### Minimum direct gap, electron affinity and in-plane Young's modulus calculated for sheets that contain fluorine

The table below gives the minimum direct gap, electron affinity and in-plane Young's modulus of 9 sheets that contain fluorine. All values were obtained from PBEsol calculations carried out in GPAW.

```
crystal  minimum direct gap (eV)  electron affinity (eV)  in-plane Young's modulus (N/m)
BiOF                       4.023                   3.122                          102.06
PbClF                      4.127                   3.845                           52.49
PbBrF                      3.436                   4.135                           48.79
ZnCdF4                     3.977                   4.798                           44.25
CdF2                       3.819                   4.871                           39.49
KF                         5.237                   0.753                           37.11
RbF                        4.922                   0.766                           32.15
PbF2                       4.542                   3.550                           30.19
CsF                        4.676                   0.709                           25.35
```

The minimum direct gap broadly decreases as the electron affinity increases across the table. PbClF and BiOF depart from this pattern: with 3.845 eV against 3.122 eV, PbClF has the larger electron affinity, yet its minimum direct gap of 4.127 eV is larger than the 4.023 eV found for BiOF. At 4.871 eV, the electron affinity of CdF2 is the largest in the set. The smallest value, 0.709 eV, belongs to CsF.